The table below lists the volume per atom and formation energy of 9 crystals that contain platinum, all calculated with PBE in SIESTA.

| crystal | structure | volume per atom (Å³) | formation energy (eV/atom) |
|---|---|---|---|
| CoNiPtRu | Pmmm | 13.0 | 0.0935 |
| NiPtIrRu | Pmmm | 13.8 | 0.0938 |
| Mn3PtIrMo3 | Pm | 13.8 | −0.0543 |
| CoPt3Si4 | Pm | 14.5 | −0.6244 |
| NiPtSiGe | P2_1/m | 14.8 | −0.4316 |
| NiPt5SiGe2 | Pm | 15.1 | −0.4183 |
| PdPtSi2 | Pmn2_1 | 15.3 | −0.5794 |
| Ti3Al4Pt | Pm | 15.9 | −0.5055 |
| BaPtSb | P-6m2 | 30.4 | −0.9541 |

Crystals with a higher formation energy tend to have a smaller volume per atom, although the trend is not strict. One exception is worth pointing out: NiPt5SiGe2 has a higher formation energy than CoPt3Si4 (−0.4183 eV/atom against −0.6244 eV/atom), but its volume per atom is larger, 15.1 Å³ compared with 14.5 Å³. At one end of the range is BaPtSb, whose volume per atom is largest in the table at 30.4 Å³, and at the other end is CoNiPtRu, whose volume per atom is smallest, at 13.0 Å³.